This section reports calculated effective electron mass, band gap and mean nearest-neighbour distance for 10 single layers. All values were obtained with LDA as implemented in Quantum ESPRESSO.

```
crystal  electron mass (mₑ)  band gap (eV)  mean nearest-neighbour distance (Å)
BN                      0.9          4.608                                1.438
Zr2Se3S                 0.3          0.297                                2.588
PtS2                    0.4          1.764                                2.362
PbBrF                   0.4          2.871                                2.689
PbIF                    0.3          2.204                                2.764
SiS2                    0.3          1.253                                2.287
GeF4                    0.7          4.733                                1.764
CdBr2                   0.3          3.234                                2.736
PbF4                    1.1          2.936                                2.021
SiF4                    0.6          7.236                                1.653
```

In general, the mean nearest-neighbour distance is smaller where the effective electron mass is larger, with some exceptions. The tendency does not hold for PbBrF and SiS2: with 0.4 mₑ the effective electron mass of PbBrF is larger than the 0.3 mₑ of SiS2, while the mean nearest-neighbour distance of PbBrF, 2.689 Å, is larger than that of SiS2, 2.287 Å. Averaged over the 3 crystals that contain sulfur, the effective electron mass is 0.3 mₑ. For the others, the average is 0.6 mₑ.